Crystals that contain arsenic and their calculated volume per atom and band gap

For 8 crystals that contain arsenic we calculated the volume per atom and band gap with r2SCAN in GPAW, and the table collects the results. The mean atomic mass is just the formula's atomic masses averaged, so it is not an output of the calculations.

```
crystal           volume per atom (Å³)  mean atomic mass (u)  band gap (eV)
LaOs4As12 (Im-3)                18.492                 105.8           0.00
B4As3N (P-43m)                  11.535                  35.3           0.30
GaIn5As6 (Pmm2)                 27.373                  91.1           0.15
CdPbAs2 (I-42d)                 29.835                 117.4           0.00
Al2AsN (P3m1)                   15.996                  35.7           0.00
Nb2AsP (Cm)                     16.761                  72.9           0.00
Ru4AsP (P4mm)                   14.203                  85.0           0.00
TaAsP (C2/m)                    17.118                  95.6           0.00
```

The mean atomic mass and the volume per atom mostly go up together here. Where the mean atomic mass is higher, the volume per atom is usually larger too. Not every pair fits. For LaOs4As12 the mean atomic mass is 105.8 u and for GaIn5As6 it is 91.1 u, so LaOs4As12 is ahead there. Its volume per atom, however, is smaller: 18.492 Å³ for LaOs4As12, 27.373 Å³ for GaIn5As6. The volume per atom spans from 11.535 Å³ for B4As3N up to 29.835 Å³ for CdPbAs2.